**Computed mean nearest-neighbour distance and work function of sheets that contain arsenic**

For 6 sheets that contain arsenic, I calculated the mean nearest-neighbour distance and work function with PBEsol in GPAW 26.7.0, and the results are in the table below.

| crystal | mean nearest-neighbour distance (Å) | work function (eV) |
|---|---|---|
| AsPTeC2 | 1.987 | 4.76 |
| As2TeC2 | 2.073 | 4.69 |
| MnAsS3 | 2.321 | 5.15 |
| Rh3IrAs4I4 | 2.536 | 4.60 |
| RhAsI | 2.538 | 4.60 |
| WAsBr | 2.583 | 4.44 |

- On the whole, the work function falls as the mean nearest-neighbour distance rises in this table.
- Against this, MnAsS3 has a larger mean nearest-neighbour distance than AsPTeC2 (2.321 Å against 1.987 Å), while its work function is larger: 5.15 eV against 4.76 eV.
- The largest work function belongs to MnAsS3 (5.15 eV), while WAsBr has the smallest (4.44 eV).